The table below lists the maximum zone-centre phonon frequency without LO shift, shear modulus, Poisson's ratio and elastic constant C44 of 10 crystals that contain indium, as calculated with MACE-MPA-0 in MACE 0.3.16.

```
crystal            max. phonon at Γ, no LO shift (cm⁻¹)  shear modulus (GPa)  Poisson's ratio  C44 (GPa)
Eu2Al3In (R-3m)                                     262                   44           0.1387         46
Al2Ga3InN6 (P3m1)                                   766                   91           0.2644         74
GaIn2Sb2P (I-4m2)                                   283                   22           0.3057         32
Ga2In5Sb7 (R3m)                                     191                   19           0.3060         16
GaIn6P7 (R3)                                        325                   30           0.3112         26
ZnIn2O4 (spinel)                                    557                   57           0.3144         68
AlIn2Bi3 (P3m1)                                     230                   11           0.3499         10
InAsO3 (R3m)                                        703                   24           0.3586         16
AlInCu2S4 (P-3m1)                                   462                   15           0.3880          4
Eu3In4Pd4 (I-43m)                                   222                   14           0.3947         18
```

- The maximum zone-centre phonon frequency without LO shift ranges from 191 cm⁻¹ for Ga2In5Sb7 to 766 cm⁻¹ for Al2Ga3InN6.
- On the whole, the crystals with the higher maximum zone-centre phonon frequency without LO shift are also those with the higher shear modulus.
- Compare AlInCu2S4 with Eu2Al3In. The maximum zone-centre phonon frequency without LO shift is higher for AlInCu2S4 (462 cm⁻¹, against 262 cm⁻¹), while the shear modulus of AlInCu2S4 is lower (15 GPa, against 44 GPa).